**Crystals of space group Pm and their density, volume per atom and effective hole mass**

I calculated the density, volume per atom and effective hole mass of 9 crystals of space group Pm with LDA, running SIESTA, and set out the values in the table below.

```
crystal        density (g/cm³)  volume per atom (Å³)  hole mass (mₑ)
ScZnAlSnN4               5.149                 12.58           0.488
Sc4AlInN6                5.225                 10.74           0.629
AlInAsP                  4.313                 23.84           0.174
Mg2ZnCdO4                4.796                 12.57           1.040
Al4In4Se5S3              4.378                 25.09           0.283
ZrSi4Sn3S2O14            4.755                 12.34           1.071
MgZnCd2S4                4.174                 22.02           0.450
Mg2ZnCdS2O2              4.060                 16.49           0.584
Ga2Sb2As3P               5.218                 25.41           0.361
```

I find that effective hole mass and volume per atom tend to move in opposite directions: where the effective hole mass is larger, the volume per atom is usually smaller. I note an exception in Ga2Sb2As3P and AlInAsP. Although Ga2Sb2As3P has a larger effective hole mass (0.361 mₑ) than AlInAsP (0.174 mₑ), its volume per atom of 25.41 Å³ is larger than the 23.84 Å³ found for AlInAsP. The effective hole mass ranges from 0.174 mₑ for AlInAsP to 1.071 mₑ for ZrSi4Sn3S2O14. As is typical of LDA, the calculated volumes are usually a little too small, and the densities correspondingly a little too high.